## Table of maximum zone-centre phonon frequency without LO shift and longitudinal speed of sound for crystals that contain tin

This entry covers 15 crystals that contain tin. Their maximum zone-centre phonon frequency without LO shift and longitudinal speed of sound were calculated with PET-OMat-S, using UPET.

| crystal | structure | max. phonon at Γ, no LO shift (cm⁻¹) | longitudinal speed of sound (km/s) |
|---|---|---|---|
| Si4SnC5 | P3m1 | 913.3 | 9.5 |
| ThPtSn | half-Heusler | 134.5 | 3.8 |
| HfW2SnN4O4 | Cm | 903.5 | 6.0 |
| SrSnSe2 | R-3m | 142.7 | 3.9 |
| Rh4SnAs | R-3m | 272.4 | 4.7 |
| Ge4SnC | P3m1 | 584.1 | 4.2 |
| Cd4SnSe3S2 | R-3m | 208.1 | 3.9 |
| CoAgSn2 | P-3m1 | 200.3 | 3.7 |
| Ni4Hg3Sn3 | P2/m | 204.2 | 3.6 |
| Mn2HgSn | Pmmm | 187.7 | 3.0 |
| MgSnBiP | I2_12_12_1 | 323.0 | 3.4 |
| Cd2SiSnP4 | I-4 | 437.4 | 5.0 |
| Si4GeSn5 | Imm2 | 358.8 | 4.6 |
| CuPdSn | I4/mmm | 199.2 | 4.0 |
| SiGe4Sn | P3m1 | 366.1 | 4.6 |

Of all entries, Si4SnC5 shows the highest maximum zone-centre phonon frequency without LO shift (913.3 cm⁻¹). The lowest maximum zone-centre phonon frequency without LO shift belongs to ThPtSn (134.5 cm⁻¹). The maximum zone-centre phonon frequency without LO shift and the longitudinal speed of sound tend to rise together. Some crystals do not follow this.

MgSnBiP and CuPdSn do not fit the tendency. The maximum zone-centre phonon frequency without LO shift is 323.0 cm⁻¹ for MgSnBiP and 199.2 cm⁻¹ for CuPdSn. The longitudinal speed of sound is 3.4 km/s for MgSnBiP and 4.0 km/s for CuPdSn, so the longitudinal speed of sound of MgSnBiP is lower. Ni4Hg3Sn3 too goes against the tendency when set beside SrSnSe2. It has the higher maximum zone-centre phonon frequency without LO shift of the two, 204.2 cm⁻¹ compared with 142.7 cm⁻¹ for SrSnSe2. Its longitudinal speed of sound, 3.6 km/s, is lower than the 3.9 km/s found for SrSnSe2. Si4SnC5 and HfW2SnN4O4 are close in maximum zone-centre phonon frequency without LO shift: 913.3 cm⁻¹ and 903.5 cm⁻¹. In longitudinal speed of sound they are far apart: 9.5 km/s and 6.0 km/s.